Table of maximum shift of a host atom and gap between filled and empty levels for point defects in crystals that contain germanium

This table holds 11 point defects in crystals that contain germanium. For each one it gives the maximum shift of a host atom and gap between filled and empty levels, as calculated with LDA in GPAW 26.7.0.

| crystal | crystal structure | defect | max. shift of a host atom (Å) | gap between filled and empty levels (eV) |
|---|---|---|---|---|
| Si2Ge | P3m1 | Si-on-Ge antisite (site 2 of 4), cell of 48 atoms | 0.0 | 0.40 |
| SiGe3 | C2/m | Si-on-Ge antisite (next to 4 Ge), +1% biaxial strain in the (11-20) plane, cell of 32 atoms | 0.0 | 0.04 |
| Ti2Pt2SiGe | P-4m2 | Pt-on-Ti antisite (site 1 of 2), cell of 24 atoms | 0.1 | 0.00 |
| Ti2Ge2SeS | P4mm | Ge-on-Ti antisite (next to 4 Ge, 1 S and 4 Se), cell of 24 atoms | 0.1 | 0.00 |
| Si9Ge3N16 | P1 | Si interstitial, cell of 29 atoms | 0.3 | 0.59 |
| Si3Ge3N8 | Pm | O interstitial, cell of 29 atoms | 0.4 | 2.87 |
| Si3Ge | C2/m | H interstitial, cell of 33 atoms | 0.4 | 0.00 |
| SiGe9 | R3m | Ge vacancy (site 7 of 9), cell of 29 atoms | 0.5 | 0.00 |
| Si4Ge3Sn | Pmm2 | Ge vacancy (next to 2 Ge and 2 Sn), cell of 31 atoms | 0.6 | 0.00 |
| Si2Ge3SnN8 | Pm | Si interstitial, cell of 29 atoms | 0.9 | 0.43 |
| GeO2 | P3_221 | Ge interstitial, cell of 28 atoms | 1.4 | 1.71 |

The gap between filled and empty levels does not follow the maximum shift of a host atom in any clear way here. The gap between filled and empty levels averages 1.30 eV over the 3 crystals that contain nitrogen. Over the other crystals it averages 0.27 eV.